# Point defects in crystals that contain gold: change in volume per atom and distance to the site's neighbours

In this section we compare 7 point defects in crystals that contain gold. With r2SCAN+rVV10 in VASP, we calculate their change in volume per atom and distance to the site's neighbours, which the table lists.

```
crystal  crystal structure                      defect  change in volume (%)  mean distance to neighbours (Å)
Au                     hcp  Pt-doped, cell of 36 atoms                −0.431                             2.89
AuSb2                 Pa-3                    12.5% Sn                −0.614                             2.80
AuSn4                 Ccce                      25% Ag                 0.269                             2.89
Ti3Au                Pm-3n                      25% Ag                 0.366                             2.85
Hf2Au               I4/mmm                      25% Nb                −2.758                             3.04
CuAuSn2                 R3  Zn-doped, cell of 24 atoms                −0.652                             2.74
ScAuSn        half-Heusler                       25% Y                 2.819                             2.88
```

We find no clear connection between the change in volume per atom and the distance to the site's neighbours of these crystals. The largest change in volume per atom we find is that of ScAuSn with 25% Y, 2.819 %, and the smallest change in volume per atom is that of Hf2Au with 25% Nb, −2.758 %.